The following 10 crystals that contain sulfur were calculated with PBE in the unnamed code, and the table reports their volume per atom and density. The mean atomic mass given in the table is derived from the composition alone.

```
crystal	structure	volume per atom (Å³)	density (g/cm³)	mean atomic mass (u)
NaPS	P4_2/mmc	20.18	2.36	28.7
CsHS	I4/m	27.35	3.36	55.3
SnSe2S4	Ama2	25.05	3.83	57.8
ZnS	R3m	20.18	4.01	48.7
Mn2B2S	P4/mmm	11.77	4.62	32.7
Hg2S	P4/mmm	50.67	4.73	144.4
Zn2S	P6/mmm	18.22	4.95	54.3
BiS3	P6_3/mmc	20.78	6.10	76.3
Au2TeS3	P-6m2	26.45	6.46	103.0
Au2S3	R-3m	21.73	7.49	98.0
```

- The volumes per atom and mean atomic masses broadly follow each other: where the volume per atom is larger, the mean atomic mass is mostly higher too.
- A case that does not fit is the comparison of CsHS (volume per atom 27.35 Å³, mean atomic mass 55.3 u) with Au2S3 (volume per atom 21.73 Å³, mean atomic mass 98.0 u), where the larger volume per atom is accompanied by a lower mean atomic mass.
- Among the crystals listed, Hg2S has the largest volume per atom, at 50.67 Å³, while Mn2B2S has the smallest, at 11.77 Å³.